Every value in the table below is a calculated one: UPET 0.3.1 was used with PET-OMat-S to obtain the mean nearest-neighbour distance and maximum zone-centre phonon frequency without LO shift of 11 crystals that contain gallium.

```
crystal      structure  mean nearest-neighbour distance (Å)  max. phonon at Γ, no LO shift (cm⁻¹)
GaIn3Sb2As2        R3m                               2.6893                                   203
Ti2Ga6C          Fm-3m                               2.3198                                   288
Ga2O3             R-3c                               1.9539                                   643
GaB3As2N2         Amm2                               1.7890                                   807
Ga3SbTe5Se          Cm                               2.6936                                   207
Ga3AsN4           P3m1                               1.9708                                   602
YSc4GaN6          P4mm                               2.1731                                   612
ScGaSeS2          P2/m                               2.4842                                   355
GaSbP2           P-4m2                               2.4799                                   296
TiGa            P4/mmm                               2.8112                                   257
GaInN2            R-3m                               2.2146                                   530
```

Of all the crystals in the table, GaB3As2N2 has the highest maximum zone-centre phonon frequency without LO shift, at 807 cm⁻¹, and GaIn3Sb2As2 the lowest maximum zone-centre phonon frequency without LO shift, at 203 cm⁻¹. As a rule, though not without exceptions, the crystals whose maximum zone-centre phonon frequency without LO shift is higher have a smaller mean nearest-neighbour distance. Look at ScGaSeS2 and Ti2Ga6C to see that the rule is not strict: ScGaSeS2 has a higher maximum zone-centre phonon frequency without LO shift (355 cm⁻¹ against 288 cm⁻¹), but a larger mean nearest-neighbour distance (2.4842 Å against 2.3198 Å). If we separate out the 4 crystals that contain nitrogen, their maximum zone-centre phonon frequency without LO shift averages 638 cm⁻¹, against 321 cm⁻¹ for the others.